The following table reports calculated work function, mean nearest-neighbour distance and surface energy for 12 films with (100) faces. The calculations were made with LDA, and SIESTA was used throughout.

| crystal | crystal structure | film | work function (eV) | mean nearest-neighbour distance (Å) | surface energy (J/m²) |
|---|---|---|---|---|---|
| InBi(100) | P4/nmm | 4.9 Å | 4.144 | 3.1485 | 0.5 |
| CaPd2Si2(100) | I4/mmm | 4.2 Å | 4.102 | 2.4754 | 1.5 |
| OsSb2(100) | Pnnm | 8.9 Å | 4.657 | 2.5752 | 2.3 |
| Y3Au2(100) | P4/mbm | 4.0 Å | 2.877 | 2.8341 | 1.6 |
| WP(100) | Pnma | 11.4 Å | 4.977 | 2.4318 | 2.8 |
| NbNi3(100) | Pmmn | 6.3 Å | 4.631 | 2.4605 | 2.9 |
| InSb(100) | I-4m2 | 14.5 Å | 4.387 | 2.9627 | 0.6 |
| NiPtSi2(100) | Pmn2_1 | 7.0 Å | 4.943 | 2.2881 | 2.1 |
| NiGe(100) | Pnma | 5.3 Å | 4.642 | 2.3150 | 2.1 |
| TiMo(100) | Cmmm | 4.8 Å | 3.201 | 2.5330 | 3.0 |
| NiAs2(100) | Pnnm | 11.8 Å | 4.823 | 2.2825 | 1.7 |
| IrRuO4(100) | P-42_1m | 8.9 Å | 5.852 | 1.9159 | 2.6 |

- The values of mean nearest-neighbour distance lie between 1.9159 Å, found for IrRuO4(100), and 3.1485 Å, found for InBi(100).
- The mean nearest-neighbour distance generally decreases as the work function increases. Where the work function is larger, the mean nearest-neighbour distance is for the most part smaller.
- Compare InSb(100) and TiMo(100): the work function is larger for InSb(100) (4.387 eV against 3.201 eV), whereas the mean nearest-neighbour distance of InSb(100) is larger (2.9627 Å against 2.5330 Å). This does not follow the tendency.
- Another departure concerns InBi(100) and Y3Au2(100). Although InBi(100) possesses the larger work function of the two, 4.144 eV as opposed to 2.877 eV, its mean nearest-neighbour distance of 3.1485 Å is larger than that of Y3Au2(100), which is 2.8341 Å.
- Although the work function of InBi(100) (4.144 eV) is close to that of CaPd2Si2(100) (4.102 eV), their mean nearest-neighbour distances differ markedly: 3.1485 Å against 2.4754 Å.